This table collects calculated density of states near the Fermi level and work function for 15 films with (11-20) faces, obtained with PBEsol in VASP. The geometries used here come from an earlier relaxation with PBE.

| crystal | crystal structure | film | DOS within 0.2 eV of the Fermi level (states/eV per atom) | work function (eV) |
|---|---|---|---|---|
| CaGa2(11-20) | P6/mmm | 6.5 Å | 1.037 | 3.94 |
| VN(11-20) | WC type | 6.9 Å | 0.701 | 4.16 |
| CrNiTe2(11-20) | P-3m1 | 8.0 Å | 0.767 | 4.66 |
| CoNiAs2(11-20) | P-3m1 | 3.6 Å | 0.506 | 4.84 |
| AuPdSn2(11-20) | P-3m1 | 6.3 Å | 0.460 | 4.23 |
| CdNiSe2(11-20) | R3m | 4.1 Å | 0.750 | 5.20 |
| AuPd(11-20) | – | 7 Å, Pd at the surface | 0.812 | 5.03 |
| LuSi2(11-20) | P6/mmm | 6.1 Å | 0.366 | 4.15 |
| NaHg2(11-20) | P6/mmm | 10.3 Å | 0.394 | 3.70 |
| TiCu(11-20) | WC type | 8.1 Å | 1.237 | 3.26 |
| HfSi(11-20) | NiAs type | 9.3 Å | 0.514 | 4.43 |
| MoN(11-20) | WC type | 7.2 Å | 0.674 | 4.41 |
| Al3Ir(11-20) | P6_3/mmc | 10.7 Å | 0.238 | 4.57 |
| Al4CuRu(11-20) | R-3m | 8.2 Å | 0.484 | 4.47 |
| CaAlSi(11-20) | P-6m2 | 12.6 Å | 0.412 | 4.17 |

The density of states near the Fermi level and the work function appear unrelated across these crystals. The mean density of states near the Fermi level is 0.378 states/eV per atom for the 3 crystals that contain aluminium and 0.685 states/eV per atom for the others. The highest density of states near the Fermi level in the table belongs to TiCu(11-20), at 1.237 states/eV per atom, and the lowest to Al3Ir(11-20), at 0.238 states/eV per atom.